For 10 films that contain cobalt, the following table gives the maximum atomic spin moment, work function and surface energy. These values come from calculations with PBEsol, carried out in VASP.

| crystal | crystal structure | film | max. spin moment of an atom (μB) | work function (eV) | surface energy (J/m²) |
|---|---|---|---|---|---|
| CoGe(110) | CsCl type | 10.2 Å | 0.6 | 4.72 | 0.795 |
| BeCo(110) | CsCl type | 3.6 Å | 1.1 | 4.92 | 3.002 |
| Co3PdPt2O6(010) | C2/m | 8.4 Å | 1.5 | 4.63 | 1.761 |
| CoCu2(110) | I4/mmm | 6.9 Å | 1.8 | 4.69 | 2.094 |
| CoNi(11-20) | WC type | 7.4 Å | 1.9 | 4.55 | 2.899 |
| Co2Pd(110) | I4/mmm | 5.5 Å | 1.9 | 4.92 | 2.318 |
| FeCo2(001) | I4/mmm | 15.9 Å | 2.5 | 4.69 | 3.061 |
| CoO(001) | rock salt | 8.4 Å | 2.6 | 4.51 | 0.625 |
| Fe3Co(010) | Cmmm | 7.9 Å | 2.7 | 4.99 | 2.732 |
| Fe2Co3Ni(110) | Pmm2 | 4.0 Å | 2.8 | 4.97 | 2.418 |

Fe2Co3Ni(110) stands out with a maximum atomic spin moment of 2.8 μB, the largest in the table, while the maximum atomic spin moment of CoGe(110), at 0.6 μB, is the smallest. Knowing the maximum atomic spin moment of a crystal in this table tells us little about its work function, since the two are not related in any evident way. The 3 crystals that contain iron have a mean maximum atomic spin moment of 2.7 μB, compared with 1.6 μB for the remaining ones.